Crystals of space group Cm that contain indium: Poisson's ratio, transverse speed of sound and longitudinal speed of sound

For 12 crystals of space group Cm that contain indium, the Poisson's ratio, transverse speed of sound and longitudinal speed of sound were obtained from PET-MAD-S 1.6 calculations carried out with UPET 0.3.1, and the results are collected in the following table. The calculations say nothing about whether all of these crystals can be prepared, and some of them have so far existed only on paper.

| crystal | Poisson's ratio | transverse speed of sound (km/s) | longitudinal speed of sound (km/s) |
|---|---|---|---|
| In6Sb5As | 0.2975 | 1.938 | 3.61 |
| Ba4Y2ScInSe10 | 0.2529 | 2.003 | 3.48 |
| In3SbAsP | 0.3044 | 2.119 | 4.00 |
| AlGaInSb3 | 0.2700 | 2.227 | 3.97 |
| Ga2In3As2P3 | 0.2699 | 2.661 | 4.74 |
| AlGaInAs3 | 0.2672 | 2.663 | 4.72 |
| AlIn2AsN2 | 0.3195 | 2.765 | 5.37 |
| AlGa3In2P6 | 0.2608 | 3.162 | 5.56 |
| Mg10Al3In | 0.2727 | 3.183 | 5.69 |
| AlGaInP3 | 0.2660 | 3.293 | 5.83 |
| Al3Ga2InP2N4 | 0.2743 | 4.029 | 7.23 |
| Al4GaInN6 | 0.2603 | 4.885 | 8.58 |

The values of the Poisson's ratio and the transverse speed of sound vary independently of each other in this table, as far as can be seen.